# Calculated volume per atom and band gap of crystals that contain sodium

Calculations with PBE, carried out in Quantum ESPRESSO, gave the volume per atom and band gap of 10 crystals that contain sodium shown in the table.

```
crystal          structure  volume per atom (Å³)  band gap (eV)
NaBiSe2             P4/mmm                 26.46          0.000
NaTiS2                R-3m                 18.59          0.000
Na2CaIN             P4/mmm                 23.37          0.000
Na4Tl3Au             P-4m2                 26.04          0.000
NaTiCuN2             P-4m2                 14.23          1.076
Rb3NaH4              Pm-3m                 24.64          1.515
Na2TiCl6             Fm-3m                 25.70          2.027
NaTaO3    cubic perovskite                 12.60          2.319
Na4SiO4                P-1                 13.31          3.204
Na4WMoO8             F-43m                 14.08          4.454
```

The largest volume per atom in the set belonged to NaBiSe2, at 26.46 Å³, while NaTaO3 had the smallest volume per atom, at 12.60 Å³. The band gap tended to be smaller where the volume per atom was larger, with some exceptions. Compared with NaTiS2, Na2TiCl6 had a larger volume per atom (25.70 Å³ against 18.59 Å³) but a larger band gap (2.027 eV against 0.000 eV), contrary to the trend. For the 3 crystals that contain oxygen, the volume per atom averaged 13.33 Å³. The other crystals averaged 22.72 Å³.